# Table of point defects in crystals that contain oxygen with their maximum gap near the Fermi level, maximum atomic spin moment and substitution energy

I calculated the maximum gap near the Fermi level, maximum atomic spin moment and substitution energy for 16 point defects in crystals that contain oxygen with PBEsol, using the unnamed plane-wave code, and put the results in the table below.

| crystal | crystal structure | defect | max. gap near the Fermi level (eV) | max. spin moment of an atom (μB) | substitution energy (eV) |
|---|---|---|---|---|---|
| BiFeO3 | R3c | Be-doped, cell of 40 atoms | 0.472 | 3.3 | -0.519 |
| BaTiO3 | Amm2 | Er-doped, cell of 40 atoms | 1.923 | 3.1 | 1.940 |
| SiO2 | P3_221 | Er-doped, cell of 27 atoms | 4.700 | 3.1 | 1.985 |
| HfO2 | P4_2/nmc | Er-doped, cell of 24 atoms | 3.473 | 3.1 | 2.321 |
| La2O3 | P-3m1 | Er-doped, cell of 45 atoms | 2.439 | 2.9 | 0.523 |
| Al2O3 | C2/m | Er-doped, cell of 60 atoms | 2.529 | 2.9 | 1.409 |
| LaAlO3 | R-3c | Er-doped, cell of 40 atoms | 3.233 | 2.8 | 0.946 |
| SrTiO3 | I4/mcm | Ru-doped, cell of 40 atoms | 0.997 | 2.8 | 9.546 |
| TiO2 | I4_1/amd | Ru-doped, cell of 30 atoms | 0.939 | 1.0 | 7.435 |
| Y2O3 | Ia-3 | Pd-doped, cell of 40 atoms | 1.388 | 0.5 | 9.187 |
| ZrO2 | P2_1/c | Zn-doped, cell of 24 atoms | 3.511 | 0.4 | 10.541 |
| CaCdC2O6 | R-3 | Ag-doped, cell of 40 atoms | 2.936 | 0.4 | 7.687 |
| MgZn2O3 | P3m1 | Ag-doped, cell of 48 atoms | 0.825 | 0.3 | 3.950 |
| La2ScInO6 | P2_1/c | Pb-doped, cell of 40 atoms | 1.812 | 0.1 | 2.855 |
| MgSiO3 | R-3 | Sb-doped, cell of 40 atoms | 2.933 | 0.1 | 6.686 |
| BaMoO4 | I4_1/a | Na-doped, cell of 24 atoms | 3.942 | 0.1 | 5.819 |

At the top end for maximum gap near the Fermi level is Er-doped SiO2 with 4.700 eV. At the bottom is Be-doped BiFeO3 with 0.472 eV. I don't see any clear relation between the maximum gap near the Fermi level and the maximum atomic spin moment in this table. Averaged over the 3 crystals that contain titanium, the maximum gap near the Fermi level is 1.286 eV, compared with 2.630 eV for the others.

For the defect energies, the atoms are taken from or given to the pure elements, and the defects carry no charge.